The elastic constant C11 and minimum optical phonon frequency below were calculated for 18 crystals that contain chromium with PET-OMat-S, using UPET.

```
crystal     structure  C11 (GPa)  min. optical phonon at Γ (cm⁻¹)
Zn2CrAu        P4/mmm         89                               97
Cr3Fe3Ge2       P-6m2        222                               94
CrAgSe2          R-3m         97                               32
CrFeIr4Ge2       R-3m        245                               42
ZrCrN2          P-3m1        359                              152
TiCrWN3          P3m1        417                               64
Cr6GaPb          Pm-3        275                               92
Nb8Cr          I4/mmm        235                              100
ZrCrN2         P4/mmm        370                              130
ZrCrCN         P4/mmm        360                             −184
HfCrAlC        P6_3mc        268                               67
Ta2CrWN2         P4mm        527                              104
Hf2CrN3         P-3m1        461                               98
VMn4Cr2W         R-3m        353                              119
CrRuN2           P3m1        231                               79
Cr6AlSiC4       P-6m2        345                               70
Nb3CrN4          R-3m        433                              −95
TaCrAl10         P312        180                              121
```

The minimum optical phonon frequency ranges from −184 cm⁻¹ for ZrCrCN to 152 cm⁻¹ for ZrCrN2 (P-3m1). No clear trend connects minimum optical phonon frequency with elastic constant C11 in this table. In this table a negative frequency denotes an imaginary mode. Its presence means the structure is unstable as given.